# Computed lattice parameter a and density for a set of crystals of space group I-4 that contain tellurium

Listed below are the lattice parameter a and density of 6 crystals of space group I-4 that contain tellurium, each computed at the SevenNet-l3i5+D3(BJ) level with SevenNet.

| crystal | a (Å) | density (g/cm³) |
|---|---|---|
| GaInAg2Te4 | 6.39 | 5.9 |
| In2CdTe4 | 6.24 | 5.8 |
| ZnIn2Te4 | 6.11 | 5.8 |
| AlInCu2Te4 | 6.10 | 5.7 |
| CaIn2Te4 | 7.36 | 5.4 |
| MgIn2Te4 | 6.22 | 5.3 |

No clear relation between the density and the lattice parameter a was found in this table. With 7.36 Å, CaIn2Te4 showed the largest lattice parameter a of all entries. At the other end, the lattice parameter a of AlInCu2Te4 was 6.10 Å.